# Data set: energy above the bulk, mean nearest-neighbour distance, minimum direct gap and layer spacing of sheets that contain bismuth

VASP was used with PBE+D3(BJ) to calculate the energy above the bulk, mean nearest-neighbour distance, minimum direct gap and layer spacing of the 8 sheets that contain bismuth tabulated below.

\begin{tabular}{lrrrrr}
\hline
crystal & form & energy above the bulk (J/m²) & mean nearest-neighbour distance (Å) & minimum direct gap (eV) & layer spacing (Å) \\
\hline
LaBiS2O & 2 layers & 0.696 & 2.515 & 0.658 & 13.9134 \\
YBiTe3 & 2 layers & 0.570 & 3.040 & 0.213 & 10.3365 \\
ScBiSb2Te3Se3 & 2 layers & 0.456 & 2.815 & 0.559 & 9.9068 \\
BiAsTe2Se & 2 layers & 0.475 & 2.915 & 0.563 & 9.7020 \\
Bi2Sb2TeSe4S & 2 layers & 0.417 & 2.830 & 0.426 & 9.6185 \\
Bi3AsSe6 & 2 layers & 0.398 & 2.785 & 0.484 & 9.4664 \\
BiSbBr6 & 2 layers & 0.188 & 2.836 & 2.507 & 6.4105 \\
BiTeCl & 3 layers & 0.388 & 2.970 & 0.339 & 6.2708 \\
\hline
\end{tabular}

The values of energy above the bulk span from 0.188 J/m² (BiSbBr6) up to 0.696 J/m² (LaBiS2O). On the whole, layer spacing and energy above the bulk rise together: where the layer spacing is larger, the energy above the bulk tends to be higher as well. ScBiSb2Te3Se3 and BiAsTe2Se go against this tendency. The layer spacing of ScBiSb2Te3Se3 is larger (9.9068 Å compared with 9.7020 Å), but its energy above the bulk, at 0.456 J/m², is lower than the 0.475 J/m² of BiAsTe2Se.